The table below lists the bulk modulus and maximum atomic spin moment of 9 crystals with the Heusler structure, all calculated with PBEsol in GPAW.

| crystal | bulk modulus (GPa) | max. spin moment of an atom (μB) |
|---|---|---|
| MnGaNi2 | 185 | 3.2 |
| Fe2CoRh | 220 | 2.9 |
| FeRu2Sn | 224 | 3.0 |
| Mn2FeCo | 239 | 2.2 |
| AlFe2Mo | 244 | 0.4 |
| GaCo2Re | 245 | 1.3 |
| AlFe2W | 260 | 0.5 |
| TaFe2W | 267 | 1.4 |
| Fe2ReSi | 290 | 1.2 |

Among all entries, the largest maximum atomic spin moment is found for MnGaNi2 and the smallest maximum atomic spin moment for AlFe2Mo, with values of 3.2 μB and 0.4 μB respectively. Sorting the crystals by bulk modulus reveals a general tendency for the maximum atomic spin moment to be smaller where the bulk modulus is higher. A counterexample is provided by TaFe2W, whose bulk modulus of 267 GPa is higher than the 244 GPa of AlFe2Mo, while its maximum atomic spin moment of 1.4 μB is larger than that of AlFe2Mo, which is 0.4 μB.